This entry collects calculated values of the density of states near the Fermi level, mean nearest-neighbour distance and formation energy for 18 crystals of space group Cm that contain carbon. All calculations were carried out in CP2K at the PBE level.

| crystal | DOS within 0.2 eV of the Fermi level (states/eV per atom) | mean nearest-neighbour distance (Å) | formation energy (eV/atom) |
|---|---|---|---|
| Ta3NbCN3 | 0.326 | 2.01 | -0.663 |
| Hf2TaVC2 | 0.651 | 2.15 | -0.595 |
| TaNb2VC2 | 0.382 | 2.12 | -0.527 |
| VW3CN3 | 0.421 | 1.98 | -0.334 |
| TaNb2C3 | 0.817 | 2.26 | -0.222 |
| TaW3CN3 | 0.520 | 1.98 | -0.172 |
| NbW3CN3 | 0.512 | 1.97 | -0.168 |
| HfSi3Ge2C2 | 0.140 | 2.08 | 0.038 |
| HfSi3SnC3 | 0.257 | 1.98 | 0.223 |
| Si5SnC2 | 0.073 | 2.05 | 0.341 |
| Si2Ge2SnC | 0.168 | 2.16 | 0.341 |
| Si3Pb5C2 | 0.371 | 2.38 | 0.453 |
| Sn7C | 0.289 | 2.57 | 0.453 |
| Si3Sn5C2 | 0.361 | 2.26 | 0.460 |
| SnGeSiC | 0.277 | 2.15 | 0.504 |
| Si3GeSnC3 | 0.034 | 2.02 | 0.512 |
| Bi2SeC | 0.113 | 2.56 | 0.629 |
| SiSnC8 | 0.051 | 1.66 | 0.803 |

- Taken as a whole, the data suggest that a higher density of states near the Fermi level is usually accompanied by a lower formation energy.
- An exception is Si3Sn5C2 compared with HfSi3Ge2C2: its density of states near the Fermi level is higher, 0.361 states/eV per atom against 0.140 states/eV per atom, yet its formation energy, 0.460 eV/atom, is higher than the 0.038 eV/atom of HfSi3Ge2C2.
- TaW3CN3 and Ta3NbCN3 likewise depart from the tendency: TaW3CN3 has the higher density of states near the Fermi level (0.520 states/eV per atom against 0.326 states/eV per atom), but its formation energy of -0.172 eV/atom is higher than that of Ta3NbCN3, which is -0.663 eV/atom.